The table lists 9 crystals of space group C2/m with their density, volume per atom and formation energy. Every value comes from my PBEsol calculations in VASP 6.6.1.

| crystal | density (g/cm³) | volume per atom (Å³) | formation energy (eV/atom) |
|---|---|---|---|
| Na6HgSn2 | 3.76 | 28.234 | -0.21 |
| AlCu | 5.51 | 13.638 | -0.23 |
| Zn5Ni4Pt | 10.41 | 12.070 | -0.33 |
| La4LuSc3Si4 | 5.48 | 24.706 | -0.62 |
| Cs2SiSe4 | 4.16 | 34.813 | -0.88 |
| CrCo2CuO4 | 6.21 | 9.946 | -0.92 |
| Sc4AlInN6 | 5.11 | 10.979 | -1.52 |
| Zr7HfN8 | 8.21 | 11.749 | -1.97 |
| La2Si2O7 | 4.63 | 14.550 | -3.27 |

I see a general trend: a larger volume per atom usually comes with a lower density. I'd point out AlCu and Sc4AlInN6 as a counterexample. AlCu has a volume per atom of 13.638 Å³ and Sc4AlInN6 one of 10.979 Å³, while their densities are 5.51 g/cm³ and 5.11 g/cm³, so the density of AlCu is higher. I should explain why AlCu is denser than Sc4AlInN6 when its volume per atom is larger. Its mean atomic mass is 45.26 u, compared with 33.81 u for Sc4AlInN6, and that outweighs the extra volume. Zn5Ni4Pt is another exception: its volume per atom is larger than that of CrCo2CuO4 (12.070 Å³ against 9.946 Å³), yet its density is higher (10.41 g/cm³ against 6.21 g/cm³). Zn5Ni4Pt has the larger volume per atom, yet it is denser than CrCo2CuO4. This comes from its heavier atoms, with a mean atomic mass of 75.68 u compared with 37.18 u. Zn5Ni4Pt comes out on top in density at 10.41 g/cm³, while Na6HgSn2 sits at the bottom with 3.76 g/cm³.